### Computed values for single layers: mean nearest-neighbour distance and net spin moment per atom

Calculated mean nearest-neighbour distance and net spin moment per atom are given for 8 single layers. The calculations were done with r2SCAN in VASP.

| crystal | mean nearest-neighbour distance (Å) | net moment per atom (μB) |
|---|---|---|
| CuF2 | 1.9121 | 0.3 |
| CrPS4 | 2.0994 | 0.5 |
| V2SeS3 | 2.3790 | 0.3 |
| Cr2Br3Cl3 | 2.4138 | 0.8 |
| Hf2V2TeSe3S4 | 2.4781 | 0.2 |
| MgFeBr3Cl | 2.5693 | 0.7 |
| Zn3NiBr8 | 2.5853 | 0.2 |
| MnBr2 | 2.6959 | 1.7 |

The net spin moment per atom and the mean nearest-neighbour distance are not related in any clear way here. The mean nearest-neighbour distance ranges from 1.9121 Å for CuF2 to 2.6959 Å for MnBr2.